# Films that contain phosphorus: ionisation energy, electron affinity, surface energy and minimum direct gap

The ionisation energy, electron affinity, surface energy and minimum direct gap tabulated here were calculated for 14 films that contain phosphorus. The calculations used PBEsol and were run in VASP.

```
crystal          crystal structure    film  ionisation energy (eV)  electron affinity (eV)  surface energy (J/m²)  minimum direct gap (eV)
InBP2(11-20)                   R3m   5.4 Å                    4.29                     4.1                   0.20                    0.445
Al4InP5(11-20)                 R3m   5.9 Å                    5.56                     5.1                   0.95                    0.474
In2BiP(11-20)                  R3m   8.8 Å                    4.53                     3.9                   0.32                    0.634
AlGaInSb2P(110)             C222_1  17.2 Å                    4.49                     3.7                   0.62                    0.769
NaLi5P2(11-20)                P3m1   6.5 Å                    3.44                     2.5                   0.69                    0.943
LaZnPO(101)                 P4/nmm  10.9 Å                    2.86                     1.9                   0.89                    0.964
In3SbAsP(010)                   Cm   8.7 Å                    4.90                     3.9                   0.51                    0.972
Al4AsP3(010)                    Cm   9.8 Å                    5.61                     4.8                   0.94                    1.097
Ga3As2P(11-20)                P3m1   7.9 Å                    5.08                     4.1                   0.72                    1.439
AlIn2P3(010)                  Imm2  18.2 Å                    5.28                     4.1                   0.71                    1.454
MgSiP2(110)                  I-42d   4.1 Å                    5.64                     4.3                   0.75                    1.510
In3As2P(100)                  Imm2   4.3 Å                    5.20                     3.6                   0.49                    1.641
ZnSiP2(11-20)                 P3m1   3.7 Å                    5.78                     4.2                   0.54                    1.840
GaAlP2(11-20)                  R3m   3.9 Å                    5.81                     3.8                   0.76                    2.107
```

As a rule, though not without exceptions, the crystals with a higher ionisation energy are also those with a larger minimum direct gap. One departure from the trend involves Al4InP5(11-20) and LaZnPO(101). The ionisation energy is 5.56 eV for Al4InP5(11-20) and 2.86 eV for LaZnPO(101), whereas the minimum direct gap is 0.474 eV and 0.964 eV respectively, so the minimum direct gap of Al4InP5(11-20) is smaller despite its higher ionisation energy. If the table is divided according to whether the crystals contain indium, the 7 that do have a mean minimum direct gap of 0.913 eV and the rest 1.414 eV. In terms of minimum direct gap, GaAlP2(11-20) (2.107 eV) and InBP2(11-20) (0.445 eV) mark the two ends of the range. The minimum direct gaps of Al4InP5(11-20) and MgSiP2(110), at 0.474 eV and 1.510 eV, are well apart, even though their ionisation energies are nearly equal at 5.56 eV and 5.64 eV.